Computed values: minimum direct gap and electron affinity of single layers

Calculations with LDA in Quantum ESPRESSO 7.5 gave the minimum direct gap and electron affinity of 11 single layers. These values are collected in the table. The geometries were not relaxed in these runs. They had been relaxed with r2SCAN+D3(BJ) before.

| crystal | minimum direct gap (eV) | electron affinity (eV) |
|---|---|---|
| BiSbSe3 | 1.031 | 5.3 |
| AlHO2 | 4.315 | 1.5 |
| ZrBrN | 1.773 | 4.9 |
| YCl3 | 4.831 | 3.7 |
| CdBr2 | 3.067 | 4.3 |
| Sb2Te3 | 0.894 | 4.6 |
| PbI2 | 2.738 | 4.2 |
| GaS | 2.588 | 4.0 |
| Bi2S3 | 1.412 | 5.6 |
| AlSe | 2.427 | 3.8 |
| AlCl3 | 5.381 | 2.7 |

Where the minimum direct gap is larger, the electron affinity is mostly smaller. CdBr2 is an exception. Its minimum direct gap is larger than that of AlSe, 3.067 eV against 2.427 eV. Yet its electron affinity is larger, 4.3 eV against 3.8 eV. The electron affinity is largest for Bi2S3 and smallest for AlHO2. The values are 5.6 eV and 1.5 eV.